The following table reports calculated outward shift of the neighbours, defect formation energy and maximum shift of a host atom for 11 cadmium vacancies, obtained with PET-OMat-S in UPET.

| crystal | crystal structure | defect | mean outward shift of neighbours (Å) | defect formation energy (eV) | max. shift of a host atom (Å) |
|---|---|---|---|---|---|
| Cd8Au5 | I-43m | Cd vacancy (11-fold site), cell of 25 atoms | -0.147 | 0.068 | 0.54 |
| Cd2SnSe3 | P-3m1 | Cd vacancy, cell of 23 atoms | 0.163 | 0.990 | 0.24 |
| CdPbTeSe | R3m | Cd vacancy, cell of 27 atoms | 0.147 | 1.415 | 0.26 |
| CdSnAs2 | P-4m2 | Cd vacancy, cell of 31 atoms | -0.372 | 1.648 | 0.41 |
| Cd3TeSeS | Imm2 | Cd vacancy (next to 2 S and 2 Se), cell of 29 atoms | -0.110 | 3.021 | 0.23 |
| Cd5Se4S | Imm2 | Cd vacancy (next to 4 Se), cell of 29 atoms | -0.166 | 3.306 | 0.22 |
| Zn3Cd3SeS5 | P3m1 | Cd vacancy (site 2 of 3), cell of 35 atoms | -0.162 | 3.410 | 0.16 |
| ZnCd2SeS2 | P3m1 | Cd vacancy (site 1 of 4), cell of 35 atoms | -0.055 | 3.534 | 0.11 |
| ZnCd6S7 | R3 | Cd vacancy (site 2 of 2), cell of 27 atoms | -0.041 | 4.042 | 0.10 |
| MgZnCd2O4 | Pm | Cd vacancy (site 2 of 2), cell of 31 atoms | 0.238 | 4.596 | 0.58 |
| In2CdO4 | spinel | Cd vacancy, cell of 27 atoms | 0.113 | 5.440 | 0.11 |

The outward shift of the neighbours ranges from -0.372 Å for the Cd vacancy in CdSnAs2 to 0.238 Å for the Cd vacancy in MgZnCd2O4. No systematic correlation between the outward shift of the neighbours and the defect formation energy is apparent in these data.